Lattice parameter a, minimum optical phonon frequency and maximum zone-centre phonon frequency without LO shift of crystals of space group P2_13

We calculate the lattice parameter a, minimum optical phonon frequency and maximum zone-centre phonon frequency without LO shift of 11 crystals of space group P2_13 with SevenNet-l3i5 in SevenNet, and the following table reports the results.

```json
[
  {"crystal": "CoSi", "a (Å)": 4.43, "min. optical phonon at Γ (cm⁻¹)": 175.29, "max. phonon at Γ, no LO shift (cm⁻¹)": 409.34},
  {"crystal": "FeSi", "a (Å)": 4.45, "min. optical phonon at Γ (cm⁻¹)": 139.29, "max. phonon at Γ, no LO shift (cm⁻¹)": 385.41},
  {"crystal": "NiSi", "a (Å)": 4.51, "min. optical phonon at Γ (cm⁻¹)": 119.19, "max. phonon at Γ, no LO shift (cm⁻¹)": 329.42},
  {"crystal": "RuSi", "a (Å)": 4.75, "min. optical phonon at Γ (cm⁻¹)": 122.94, "max. phonon at Γ, no LO shift (cm⁻¹)": 421.46},
  {"crystal": "IrSi", "a (Å)": 4.76, "min. optical phonon at Γ (cm⁻¹)": 51.27, "max. phonon at Γ, no LO shift (cm⁻¹)": 286.99},
  {"crystal": "PtSi", "a (Å)": 4.91, "min. optical phonon at Γ (cm⁻¹)": 40.95, "max. phonon at Γ, no LO shift (cm⁻¹)": 283.19},
  {"crystal": "GeSeO", "a (Å)": 5.66, "min. optical phonon at Γ (cm⁻¹)": -91.98, "max. phonon at Γ, no LO shift (cm⁻¹)": 306.81},
  {"crystal": "ZrSO", "a (Å)": 5.77, "min. optical phonon at Γ (cm⁻¹)": 116.17, "max. phonon at Γ, no LO shift (cm⁻¹)": 538.03},
  {"crystal": "ZrSeO", "a (Å)": 5.89, "min. optical phonon at Γ (cm⁻¹)": 112.60, "max. phonon at Γ, no LO shift (cm⁻¹)": 526.19},
  {"crystal": "SnSeO", "a (Å)": 5.95, "min. optical phonon at Γ (cm⁻¹)": 70.18, "max. phonon at Γ, no LO shift (cm⁻¹)": 363.78},
  {"crystal": "ZrSeS", "a (Å)": 6.47, "min. optical phonon at Γ (cm⁻¹)": -116.92, "max. phonon at Γ, no LO shift (cm⁻¹)": 225.85}
]
```

Among these crystals, CoSi has the highest minimum optical phonon frequency, 175.29 cm⁻¹, and ZrSeS the lowest, -116.92 cm⁻¹. On the whole, the minimum optical phonon frequency falls as the lattice parameter a rises, although the trend admits exceptions. One exception concerns ZrSO and IrSi: ZrSO has the larger lattice parameter a, 5.77 Å compared with 4.76 Å, but its minimum optical phonon frequency, 116.17 cm⁻¹, is higher than the 51.27 cm⁻¹ of IrSi. The 4 crystals that contain selenium have a mean minimum optical phonon frequency of -6.53 cm⁻¹, the others one of 109.30 cm⁻¹. Whenever a phonon frequency in the table is negative, it represents an imaginary frequency, and the structure in question is not stable in this form.